### Young's modulus, elastic constant C13 and density across crystals of space group P3m1

This table brings together 10 crystals of space group P3m1 and reports their Young's modulus, elastic constant C13 and density, which we compute with SevenNet-l3i5 in SevenNet 0.13.0.

| crystal | Young's modulus (GPa) | C13 (GPa) | density (g/cm³) |
|---|---|---|---|
| AlCo2Ag2Sb | 53 | 73 | 7.951 |
| SrMg2CO | 90 | 27 | 3.410 |
| Si3Ge3Sn2 | 66 | 38 | 4.464 |
| HfTiCrN3 | 178 | 153 | 8.853 |
| LiGaS2 | 16 | 9 | 2.642 |
| GaInSbAs | 51 | 28 | 5.335 |
| MgCd5Se3S3 | 42 | 34 | 4.620 |
| Ta2VWP4 | 272 | 177 | 9.896 |
| Ga6As5P | 80 | 36 | 4.909 |
| In3AsN2 | 69 | 65 | 6.288 |

As a rule, the crystals with the higher elastic constant C13 also show the higher density. One exception involves Si3Ge3Sn2 and GaInSbAs. Although Si3Ge3Sn2 has the higher elastic constant C13, with 38 GPa against 28 GPa, its density of 4.464 g/cm³ is lower than that of GaInSbAs, 5.335 g/cm³. Ta2VWP4 has the highest density in the table, 9.896 g/cm³, and LiGaS2 the lowest, 2.642 g/cm³. Averaged over the 3 crystals that contain gallium, the density comes to 4.295 g/cm³, compared with 6.497 g/cm³ for the rest.